# Data set of crystals of four elements: maximum atomic spin moments

For 7 crystals of four elements we calculated the maximum atomic spin moments with WC, using Quantum ESPRESSO 7.5, and collected the results in the table below. The atomic positions and cell shapes were taken from a prior relaxation with r2SCAN. No calculation went into the mean atomic mass. It is derived from the formula of each crystal.

```
crystal    structure  max. spin moment of an atom (μB)  mean atomic mass (u)
RbV2BiO6       I-42m                              0.29                  49.2
CaSc2FeO6        R-3                              1.63                  28.2
SrCaRu2O6      I-42m                              0.97                  42.6
HfTi2TaO8       C2/m                              0.27                  48.6
TiV2WO8           P2                              1.40                  38.5
LaFeBi2O6         R3                              3.74                  70.9
BaSc2FeO6        R-3                              1.62                  37.9
```

The mean atomic mass and the maximum atomic spin moment do not follow each other in any clear way here. LaFeBi2O6 has the largest maximum atomic spin moment in the table, at 3.74 μB. The smallest maximum atomic spin moment belongs to HfTi2TaO8, at 0.27 μB.